## Computed formation energy, mean nearest-neighbour distance and lattice parameter b across crystals of space group Cmcm that contain nickel

For 7 crystals of space group Cmcm that contain nickel, we calculated formation energy, mean nearest-neighbour distance and lattice parameter b with r2SCAN+rVV10, using the unnamed code. The results are given in the following table.

| crystal | formation energy (eV/atom) | mean nearest-neighbour distance (Å) | b (Å) |
|---|---|---|---|
| CaNiO2 | -2.12 | 1.992 | 7.86 |
| SrNiO2 | -2.13 | 2.038 | 8.56 |
| BaNiO2 | -2.12 | 2.078 | 9.23 |
| Al3CoNiCu | -0.29 | 2.430 | 8.43 |
| Hf3Ni2Si3 | -0.92 | 2.437 | 9.78 |
| ScZnNi | -0.49 | 2.544 | 8.88 |
| ZrNi | -0.46 | 2.631 | 9.99 |

When the crystals are compared pairwise, the one with the larger mean nearest-neighbour distance mostly has the larger lattice parameter b too. An exception is found in Al3CoNiCu and SrNiO2. The mean nearest-neighbour distance is 2.430 Å for Al3CoNiCu and 2.038 Å for SrNiO2, so Al3CoNiCu has the larger mean nearest-neighbour distance, while its lattice parameter b, 8.43 Å, is smaller than that of SrNiO2, 8.56 Å. The largest lattice parameter b in the table belongs to ZrNi, at 9.99 Å, and the smallest to CaNiO2, at 7.86 Å. If the table is split into the 3 crystals that contain oxygen and the remainder, the mean lattice parameter b is 8.55 Å in the first group and 9.27 Å in the second. Each step down the group in the series CaNiO2 7.86 Å, SrNiO2 8.56 Å, BaNiO2 9.23 Å brings a higher value of the lattice parameter b.